### Calculated mean nearest-neighbour distance and density of crystals of three elements

For 14 crystals of three elements, the mean nearest-neighbour distance and density were computed at the PET-MAD-S 1.6+D3(BJ) level with UPET 0.3.1. The results are collected in the table. No calculation is required for the mean atomic mass, which is determined by the formula.

```
crystal           structure  mean atomic mass (u)  mean nearest-neighbour distance (Å)  density (g/cm³)
TiSi2O6                C222                 22.23                                1.633            2.383
YScN2                  C2/m                 40.47                                2.279            5.206
Al3Ga5Se8              P3m1                 66.33                                2.449            4.498
WMoS4                 P-3m1                 68.01                                2.406            6.307
MgZnBr4                P2/m                 68.22                                2.627            4.431
Mg4Te3Se                R3m                 69.87                                2.696            3.724
Ga2SbAs               P-4m2                 84.03                                2.516            5.505
Sn2AsP                  R3m                 85.83                                2.575            4.528
W2SeS3                   Cm                 90.47                                2.423            8.122
HfSiSe               P4/nmm                 95.18                                2.659            8.777
InAlSb2                 R3m                 96.33                                2.694            5.060
Ag4I3Cl               Pm-3m                105.95                                2.989            6.590
CsPbBr3    cubic perovskite                115.96                                3.194            4.689
HgPbS2                 P3m1                117.98                                2.623            6.452
```

Among the crystals listed, CsPbBr3 has the largest mean nearest-neighbour distance, at 3.194 Å, and TiSi2O6 the smallest, at 1.633 Å. The mean atomic mass is mostly higher where the mean nearest-neighbour distance is larger.

An exception is formed by MgZnBr4 and W2SeS3: the mean nearest-neighbour distance of MgZnBr4 (2.627 Å) is larger than that of W2SeS3 (2.423 Å), yet its mean atomic mass (68.22 u) is lower than that of W2SeS3 (90.47 u). The mean nearest-neighbour distance of MgZnBr4 (2.627 Å) is nearly the same as that of HgPbS2 (2.623 Å), but the mean atomic mass differs clearly: 68.22 u against 117.98 u.